### Computed Fermi velocities for crystals that contain platinum

We consider 12 crystals that contain platinum. Their Fermi velocities were calculated at the PW91 level with FLEUR MaX-R8.1 and are listed in the table. The geometries were taken from a preceding relaxation with PBEsol. Unlike the other columns, the mean atomic mass is fixed by the formula and was not calculated.

| crystal | structure | mean Fermi velocity (×10⁵ m/s) | mean atomic mass (u) |
|---|---|---|---|
| TiZn2Pt | Heusler | 2.106 | 93 |
| Fe3Pt | P4/mmm | 2.552 | 91 |
| Fe2CoPt | Pmmm | 2.972 | 91 |
| NiCu2Pt | I4/mmm | 3.246 | 95 |
| PtRu3 | Imm2 | 3.962 | 125 |
| FePt | R-3m | 4.554 | 125 |
| MnPtSn | half-Heusler | 5.119 | 123 |
| CdAuPdPt | P2/m | 5.941 | 153 |
| AlCuPt2 | P3m1 | 6.224 | 120 |
| MnAgPtSn | F-43m | 6.279 | 119 |
| AuPt | R-3m | 6.679 | 196 |
| AgPt | R-3m | 8.499 | 151 |

Among these crystals, AgPt has the highest Fermi velocity, 8.499 ×10⁵ m/s, and TiZn2Pt the lowest, 2.106 ×10⁵ m/s. The mean atomic mass and the Fermi velocity broadly rise together: a higher mean atomic mass usually goes with a higher Fermi velocity. An example that departs from the trend is PtRu3. Its mean atomic mass of 125 u lies above the 119 u of MnAgPtSn, yet its Fermi velocity is lower: 3.962 ×10⁵ m/s against 6.279 ×10⁵ m/s.